Table of surface energy and work function for films that contain nickel

For 9 films that contain nickel, we calculated the surface energy and work function with vdW-DF-C09, using SIESTA 5.4.2. The results are collected in the table.

| crystal | crystal structure | film | surface energy (J/m²) | work function (eV) |
|---|---|---|---|---|
| NiS(10-10) | NiAs type | 11.8 Å | 1.0 | 5.3 |
| Ni2Cu3(001) | Immm | 6.2 Å | 2.6 | 4.8 |
| NiAs(11-20) | NiAs type | 5.4 Å | 1.5 | 4.8 |
| Ni2Pt(100) | Immm | 5.3 Å | 3.0 | 4.6 |
| Ni2Cu5(100) | C2/m | 4.1 Å | 2.7 | 4.5 |
| InNi2Sn(110) | Heusler | 4.5 Å | 1.2 | 4.4 |
| Ga4Ni3(110) | C2/m | 10.9 Å | 1.6 | 4.2 |
| In2Ni3Bi2(001) | C2/m | 10.2 Å | 1.1 | 4.1 |
| BaNi2P2(100) | I4/mmm | 7.9 Å | 1.3 | 3.5 |

In this table, the surface energy and the work function show no clear relation.